All values of density, longitudinal speed of sound, maximum zone-centre phonon frequency without LO shift and minimum optical phonon frequency in the table refer to 17 crystals that contain indium and were computed with UPET 0.3.1 at the PET-OMAD-S level.

```
crystal       structure  density (g/cm³)  longitudinal speed of sound (km/s)  max. phonon at Γ, no LO shift (cm⁻¹)  min. optical phonon at Γ (cm⁻¹)
CsInSe2          I4/mcm             5.23                                 2.6                                224.67                               48
In7CuAu4          P-43m            10.26                                 2.9                                161.78                               29
InF3               R-3c             4.66                                 3.1                                585.43                              103
Ca2YInTe5          P2_1             5.48                                 3.2                                212.11                               27
BaHfInGe2          Cmmm             7.88                                 3.3                                239.35                               30
YIn3         Cu3Au type             7.57                                 3.6                                163.48                               94
InBSb2              R3m             6.09                                 3.8                                517.11                               44
Al2GaIn2Sb5          Cm             5.15                                 3.8                                306.68                               39
In6SbAs5             Cm             5.61                                 3.9                                220.88                               40
In5As3N2            R3m             6.04                                 4.1                                494.23                               27
Al2In3SbAs4          Cm             5.01                                 4.3                                338.36                               45
AlIn2As3           P3m1             5.05                                 4.3                                343.51                               38
In7As2P5             C2             5.02                                 4.5                                331.21                               59
Ga2In2AsN3           Cm             6.35                                 4.9                                549.36                               60
LuScInN3           Imm2             8.57                                 6.4                                519.48                              119
Sc3GaIn3N7          R3m             6.67                                 7.1                                635.58                               66
Sc5In2N7           Immm             5.67                                 7.9                                633.10                               93
```

The highest longitudinal speed of sound in the table is found for Sc5In2N7, at 7.9 km/s, and the lowest for CsInSe2, at 2.6 km/s. In general, a higher maximum zone-centre phonon frequency without LO shift goes along with a higher longitudinal speed of sound in this set. Not all pairs follow the trend. For InF3, the maximum zone-centre phonon frequency without LO shift is higher than for In7As2P5 (585.43 cm⁻¹ against 331.21 cm⁻¹), while the longitudinal speed of sound of InF3 (3.1 km/s) is lower than that of In7As2P5 (4.5 km/s).